Table of calculated densities of states near the Fermi level: crystals of space group P-3m1

The following table gives the densities of states near the Fermi level of 7 crystals of space group P-3m1, as calculated in VASP 6.6.1 with MS2. All calculations used structures that had been relaxed beforehand with r2SCAN. No calculation was needed for the mean atomic mass, since it follows from the formula.

```json
[
  {"crystal": "GeSn", "mean atomic mass (u)": 96, "DOS within 0.2 eV of the Fermi level (states/eV per atom)": 0.20},
  {"crystal": "Zn3TeSe2", "mean atomic mass (u)": 80, "DOS within 0.2 eV of the Fermi level (states/eV per atom)": 0.23},
  {"crystal": "Cd3Te2Se", "mean atomic mass (u)": 112, "DOS within 0.2 eV of the Fermi level (states/eV per atom)": 0.35},
  {"crystal": "Ta2WC3", "mean atomic mass (u)": 97, "DOS within 0.2 eV of the Fermi level (states/eV per atom)": 0.37},
  {"crystal": "Ta2VC3", "mean atomic mass (u)": 75, "DOS within 0.2 eV of the Fermi level (states/eV per atom)": 0.40},
  {"crystal": "Ta2MoC3", "mean atomic mass (u)": 82, "DOS within 0.2 eV of the Fermi level (states/eV per atom)": 0.41},
  {"crystal": "In2BSb3", "mean atomic mass (u)": 101, "DOS within 0.2 eV of the Fermi level (states/eV per atom)": 0.44}
]
```

In this table, the density of states near the Fermi level and the mean atomic mass show no clear relation to each other. The highest density of states near the Fermi level in the table belongs to In2BSb3 (0.44 states/eV per atom), and the lowest belongs to GeSn (0.20 states/eV per atom).